Results for sheets that contain tellurium: layer spacing and mean nearest-neighbour distance

This table contains layer spacing and mean nearest-neighbour distance of 18 sheets that contain tellurium. The values come from r2SCAN+D3(BJ) calculations run in VASP.

| crystal | form | layer spacing (Å) | mean nearest-neighbour distance (Å) |
|---|---|---|---|
| MnBi2Te4 | 2 layers | 13.8568 | 2.986 |
| Bi2TeSe2 | turned 180°, Se over Se | 11.0090 | 2.938 |
| Sc2Te2S | 2 layers | 9.9155 | 2.711 |
| Ti2PTe2 | parallel, Te over P | 9.6724 | 2.593 |
| ZnSnTe2 | turned 180°, Te over Te | 9.1843 | 2.707 |
| GaIn3Te4 | 3 layers | 8.8036 | 2.727 |
| In4TeSe2S | 2 layers | 8.5805 | 2.629 |
| GaTlTeSe | 2 layers | 8.4266 | 2.658 |
| Al8Te2Se3S3 | 2 layers | 8.3029 | 2.423 |
| Ga2TeSe | parallel, Te over Ga | 8.2681 | 2.496 |
| AsPTe3 | 2 layers | 7.2603 | 2.644 |
| SnTeS | parallel, Te over S | 7.0912 | 2.726 |
| NbTeSe | turned 180°, Se over Nb | 6.7641 | 2.665 |
| PtTe | 3 layers | 6.7431 | 2.596 |
| WTeS | parallel, S over W | 6.6275 | 2.523 |
| MoTeS | parallel, Te over a hollow | 6.5771 | 2.520 |
| TiPtTe2Se2 | 3 layers | 6.2213 | 2.543 |
| Cu2TeS | 2 layers | 5.7642 | 2.359 |

MnBi2Te4 has the largest layer spacing, at 13.8568 Å. Cu2TeS has the smallest, at 5.7642 Å. Where the layer spacing is larger, the mean nearest-neighbour distance is usually larger too. Ti2PTe2 and SnTeS do not follow this tendency. Ti2PTe2 has the larger layer spacing (9.6724 Å against 7.0912 Å), but its mean nearest-neighbour distance is smaller (2.593 Å against 2.726 Å).